The following table contains calculated values of the volume per atom and formation energy for 10 crystals of space group Pmmm that contain silicon. The calculations were performed in GPAW 26.7.0 with PBEsol.

```
crystal     volume per atom (Å³)  formation energy (eV/atom)
Zr2SiGeTe8                30.256                       -0.23
Zr2TaNbSi4                16.436                       -0.47
ZrTi2MoSi4                15.040                       -0.48
Ti3TaSi4                  14.529                       -0.53
Ti3NbSi4                  14.525                       -0.56
Ti4Si3Ge                  14.499                       -0.59
ZrTiV2Si4                 14.233                       -0.45
CdSiH3F3                  13.839                       -1.17
SiGe2SnO8                  9.752                       -1.92
WSi2GeO8                   9.262                       -2.14
```

The data indicate that volume per atom and formation energy tend to increase together. A larger volume per atom is mostly accompanied by a higher formation energy. One exception is Ti3TaSi4, compared with ZrTiV2Si4. Although the volume per atom of Ti3TaSi4 is larger (14.529 Å³ against 14.233 Å³), its formation energy (-0.53 eV/atom) is lower than that of ZrTiV2Si4 (-0.45 eV/atom).